### Computed minimum optical phonon frequency, maximum zone-centre phonon frequency without LO shift, mean nearest-neighbour distance and density for a set of crystals that contain nickel

A table of 12 crystals that contain nickel is given below, with the minimum optical phonon frequency, maximum zone-centre phonon frequency without LO shift, mean nearest-neighbour distance and density of each. These quantities were computed with EAM, and LAMMPS 22 Jul 2025 was used for the calculations.

```
crystal        structure  min. optical phonon at Γ (cm⁻¹)  max. phonon at Γ, no LO shift (cm⁻¹)  mean nearest-neighbour distance (Å)  density (g/cm³)
NiPd3               C2/c                               83                                   234                                 2.66           11.195
Ta2Ni       antifluorite                              133                                   249                                 2.53           13.974
Al4NiPt             I422                               52                                   284                                 2.61            6.226
Al5Ni             P4/mmm                               82                                   292                                 2.76            3.396
Co2Ni2Pd            R-3m                               68                                   299                                 2.51            9.492
Fe2CoNi5            Pmmm                              150                                   311                                 2.50            8.660
Co5Ni2Pt3           P3m1                               34                                   311                                 2.52           13.301
FeCo3Ni4            P2/m                              122                                   318                                 2.50            8.769
CoNi3         Cu3Au type                              211                                   319                                 2.49            8.901
Al6NiCuPt2          P3m1                               37                                   344                                 2.54            7.068
AlNi3              Fm-3m                              227                                   353                                 2.40            7.922
Fe4Ni               C2/m                              128                                   370                                 2.41            8.255
```

The largest mean nearest-neighbour distance in the table is found for Al5Ni (2.76 Å), and the smallest mean nearest-neighbour distance for AlNi3 (2.40 Å). It can be seen that maximum zone-centre phonon frequency without LO shift and mean nearest-neighbour distance mostly run in opposite directions: the crystals with a higher maximum zone-centre phonon frequency without LO shift usually have a smaller mean nearest-neighbour distance. The trend does not hold everywhere. Compared with Fe2CoNi5, Al6NiCuPt2 has a higher maximum zone-centre phonon frequency without LO shift (344 cm⁻¹ against 311 cm⁻¹), but its mean nearest-neighbour distance is larger (2.54 Å against 2.50 Å).